Volume per atom, formation energy and density of crystals that contain sulfur

Here we have 10 crystals that contain sulfur, and the table gives their volume per atom, formation energy and density as we calculate them with MACE-MPA-0+D3(BJ) in MACE.

```
crystal             volume per atom (Å³)  formation energy (eV/atom)  density (g/cm³)
Bi2Sb2Te5S (C2/m)                 31.596                       -0.22              7.0
W3MoTe2Se2S4 (Pm)                 20.037                       -0.64              8.2
Zn5HgS6 (P3m1)                    20.446                       -0.74              4.9
Mo2SeS3 (Pmm2)                    18.298                       -0.92              5.6
W2Mo2SeS7 (Pm)                    18.037                       -0.93              6.6
TiSnS4 (P3m1)                     20.620                       -0.93              4.0
Mg3Zn2Be3S8 (C2/m)                16.371                       -0.96              3.1
Mg2ZnCd2S5 (Imm2)                 22.867                       -1.04              3.6
ZrSnS4 (P3m1)                     22.117                       -1.09              4.2
Li4Nb4S7O (Cm)                    14.601                       -1.49              4.5
```

Formation energy and density tend to move together here: a higher formation energy usually comes with a higher density. Mg3Zn2Be3S8 breaks this: its formation energy is -0.96 eV/atom against -1.49 eV/atom for Li4Nb4S7O, so it has the higher formation energy, yet its density of 3.1 g/cm³ is lower than the 4.5 g/cm³ of Li4Nb4S7O. Zn5HgS6 and W2Mo2SeS7 break the pattern too: Zn5HgS6 has the higher formation energy (-0.74 eV/atom against -0.93 eV/atom), yet its density is lower, 4.9 g/cm³ against 6.6 g/cm³. Of all these crystals, Li4Nb4S7O shows the lowest formation energy at -1.49 eV/atom, while Bi2Sb2Te5S reaches -0.22 eV/atom, the highest formation energy here.